# Crystals that contain bismuth and their densities of states near the Fermi level

Calculations with vdW-DF-cx in Quantum ESPRESSO 7.5 gave the densities of states near the Fermi level of 10 crystals that contain bismuth. The table shows the results. These calculations start from structures relaxed beforehand with PBE+D3(BJ). The mean atomic mass comes from the chemical formula, not from the calculations.

| crystal | structure | DOS within 0.2 eV of the Fermi level (states/eV per atom) | mean atomic mass (u) |
|---|---|---|---|
| BiSe2 | P6_3/mmc | 0.8 | 122.3 |
| InBiNF | P3m1 | 0.2 | 89.2 |
| AuBiNF | P3m1 | 0.4 | 109.7 |
| AlPd3Bi2I2 | I-4m2 | 0.4 | 127.3 |
| InBi | P4/nmm | 0.3 | 161.9 |
| BiI | zinc blende | 1.2 | 167.9 |
| BiSbI4Cl4 | Pmmm | 0.6 | 98.0 |
| AlPd3Bi2Br2 | I-4m2 | 0.3 | 115.5 |
| NbBiC2 | P6_3mc | 0.2 | 81.5 |
| BiI | P6_3/mmc | 1.0 | 167.9 |

In most cases, a higher density of states near the Fermi level comes with a higher mean atomic mass. BiSbI4Cl4 and InBi break the pattern. The density of states near the Fermi level is 0.6 states/eV per atom for BiSbI4Cl4 and 0.3 states/eV per atom for InBi. The mean atomic mass is 98.0 u for BiSbI4Cl4 and 161.9 u for InBi, so that of BiSbI4Cl4 is lower. The mean density of states near the Fermi level is 0.8 states/eV per atom for the 4 crystals that contain iodine. It is 0.4 states/eV per atom for the remaining ones.